**Crystals of space group Pmmm that contain platinum: lattice parameter a, Fermi velocity and density**

The lattice parameter a, Fermi velocity and density shown here for 6 crystals of space group Pmmm that contain platinum were not measured but calculated, with r2SCAN as implemented in the unnamed plane-wave code. The mean atomic mass given in the table was not a result of the calculations but followed directly from the chemical formula.

| crystal | a (Å) | mean Fermi velocity (×10⁵ m/s) | mean atomic mass (u) | density (g/cm³) |
|---|---|---|---|---|
| ZnAgPt2 | 2.8457 | 8.599 | 140.85 | 15.363 |
| Ag3Pt | 2.8437 | 8.586 | 129.67 | 12.928 |
| Cu3Pt | 2.6983 | 7.141 | 96.43 | 12.771 |
| TiPtSi2 | 3.5301 | 4.938 | 74.78 | 8.790 |
| PtRu3 | 2.6904 | 4.867 | 124.57 | 14.834 |
| NiPtW2 | 2.6808 | 3.769 | 155.36 | 18.057 |

- On the whole, the lattice parameter a increased with the Fermi velocity, so that crystals with a higher Fermi velocity mostly had a larger lattice parameter a.
- An exception to this tendency was Ag3Pt: its Fermi velocity was higher than that of TiPtSi2 (8.586 ×10⁵ m/s against 4.938 ×10⁵ m/s), yet its lattice parameter a was smaller (2.8437 Å against 3.5301 Å).
- Although the Fermi velocity of TiPtSi2, 4.938 ×10⁵ m/s, was close to that of PtRu3, 4.867 ×10⁵ m/s, their lattice parameter a differed markedly, at 3.5301 Å and 2.6904 Å.
- The largest lattice parameter a in the table was found for TiPtSi2 (3.5301 Å), the smallest for NiPtW2 (2.6808 Å).